The table lists the density and band gap of 9 crystals of space group Pmm2, calculated with r2SCAN+D3(BJ) in GPAW 26.7.0.

| crystal | density (g/cm³) | band gap (eV) |
|---|---|---|
| TaW3S8 | 7.505 | 0.000 |
| NbMo3Se8 | 6.766 | 0.000 |
| VMo3Se8 | 6.647 | 0.000 |
| InBN2 | 4.776 | 0.199 |
| AlIn3Sb4 | 5.406 | 0.607 |
| Ca3SbP | 2.657 | 0.638 |
| MgHgTeSe | 5.845 | 0.935 |
| AlInAsP | 4.313 | 1.485 |
| ZnBe2CdTeSe3 | 5.265 | 1.567 |

Of the crystals in the table, TaW3S8 has the highest density (7.505 g/cm³) and Ca3SbP the lowest density (2.657 g/cm³). For most pairs of crystals in the table, the one with the larger band gap has the lower density. MgHgTeSe and InBN2 do not follow this trend. MgHgTeSe has the larger band gap (0.935 eV against 0.199 eV), but its density is higher (5.845 g/cm³ against 4.776 g/cm³).